# Band gaps for a set of crystals of space group Imm2 that contain phosphorus

Listed below are 12 crystals of space group Imm2 that contain phosphorus with their band gaps. The values were calculated in Quantum ESPRESSO at the LDA level. The crystal structures had been relaxed with PBEsol before these calculations. The column of mean atomic mass was derived from the formulas alone.

```json
[
  {"crystal": "Al3P2N", "band gap (eV)": 0.26, "mean atomic mass (u)": 26},
  {"crystal": "Al3AsP2", "band gap (eV)": 1.36, "mean atomic mass (u)": 36},
  {"crystal": "AlGa2P3", "band gap (eV)": 1.47, "mean atomic mass (u)": 43},
  {"crystal": "Al3As2P", "band gap (eV)": 1.32, "mean atomic mass (u)": 44},
  {"crystal": "Al3SbP2", "band gap (eV)": 0.63, "mean atomic mass (u)": 44},
  {"crystal": "AlGa2InAsP3", "band gap (eV)": 0.74, "mean atomic mass (u)": 56},
  {"crystal": "AlSb2P3", "band gap (eV)": 0.00, "mean atomic mass (u)": 61},
  {"crystal": "Ga2InAsP2", "band gap (eV)": 0.53, "mean atomic mass (u)": 65},
  {"crystal": "AlIn2SbP2", "band gap (eV)": 0.22, "mean atomic mass (u)": 73},
  {"crystal": "GaIn2As2P", "band gap (eV)": 0.00, "mean atomic mass (u)": 80},
  {"crystal": "GaIn4As4P", "band gap (eV)": 0.00, "mean atomic mass (u)": 86},
  {"crystal": "TaNbAsP", "band gap (eV)": 0.00, "mean atomic mass (u)": 95}
]
```

The 8 crystals that contain aluminium had a mean band gap of 0.75 eV, the others one of 0.13 eV. In most cases, a larger band gap went with a lower mean atomic mass. One counterexample was Al3As2P, whose band gap of 1.32 eV was larger than that of Al3P2N, at 0.26 eV. Its mean atomic mass, 44 u, was nevertheless higher than the 26 u found for Al3P2N. Another exception concerned AlIn2SbP2 and AlSb2P3. Although AlIn2SbP2 had the larger band gap, at 0.22 eV against 0.00 eV, its mean atomic mass was higher, at 73 u against 61 u for AlSb2P3.